Table of density, formation energy and Young's modulus for crystals that contain arsenic

For 9 crystals that contain arsenic, the density, formation energy and Young's modulus were calculated with PET-OMAD-S using UPET. The results are given in the table. The mean atomic mass in the table is determined by the composition alone and is not an output of the calculations.

\begin{tabular}{lrrrrr}
\hline
crystal & structure & density (g/cm³) & mean atomic mass (u) & formation energy (eV/atom) & Young's modulus (GPa) \\
\hline
AlIn4As5 & Cm & 5.3 & 86 & -0.24 & 66.98 \\
AlGa2InSbAs3 & Cm & 5.1 & 78 & -0.25 & 77.64 \\
Cd2AsH & P4/mmm & 7.0 & 75 & 0.17 & 64.60 \\
Al6Sb3AsP2 & Cm & 3.7 & 55 & -0.28 & 83.08 \\
Zn2AsH & P4/mmm & 6.2 & 52 & 0.12 & 79.81 \\
Al2GaAs2N & P3m1 & 4.4 & 48 & -0.37 & 87.62 \\
AlB2SbAsP & Cm & 4.4 & 46 & 0.06 & 143.63 \\
Al6AsP5 & Cm & 2.6 & 33 & -0.54 & 106.12 \\
Al6AsPN4 & P3m1 & 3.3 & 27 & -0.87 & 102.80 \\
\hline
\end{tabular}

With 143.63 GPa, the Young's modulus of AlB2SbAsP is the highest in the set. With 64.60 GPa, that of Cd2AsH is the lowest. A higher mean atomic mass is mostly accompanied by a lower Young's modulus in this table. Although the mean atomic mass of AlB2SbAsP (46 u) is higher than that of Al6AsPN4 (27 u), the Young's modulus of AlB2SbAsP (143.63 GPa) is higher than that of Al6AsPN4 (102.80 GPa).